Listed below are the maximum gap near the Fermi level and maximum atomic spin moment of 8 point defects in crystals that contain gallium. All values are calculated, with r2SCAN+D3(BJ) as the method and GPAW as the program.

| crystal | crystal structure | defect | max. gap near the Fermi level (eV) | max. spin moment of an atom (μB) |
|---|---|---|---|---|
| Ga3InS4 | P3m1 | Ga vacancy (site 2 of 3), cell of 31 atoms | 1.0 | 0.08 |
| NbGaSe2S2 | Pm | Ga vacancy, cell of 23 atoms | 0.3 | 0.16 |
| GaIn3TeSe3 | P3m1 | Sb-doped, cell of 32 atoms | 0.2 | 0.16 |
| GaS | P6_3/mmc | As-doped, cell of 32 atoms | 1.3 | 0.17 |
| Ga4TeSe2S | P3m1 | S-on-Ga antisite (site 3 of 4), cell of 32 atoms | 0.6 | 0.24 |
| Ga2SeS | R3m | Se-on-Ga antisite (next to 1 Ga and 3 Se), cell of 28 atoms | 0.6 | 0.43 |
| GaSe | P-6m2 | Nb-doped, cell of 32 atoms | 0.8 | 1.28 |
| Ga2In2Se3S | P3m1 | Mn-doped, cell of 32 atoms | 0.8 | 4.04 |

The values of maximum atomic spin moment are bounded by those of Mn-doped Ga2In2Se3S and the Ga vacancy in Ga3InS4, at 4.04 μB and 0.08 μB respectively. The data do not show any evident connection between the maximum gap near the Fermi level and the maximum atomic spin moment.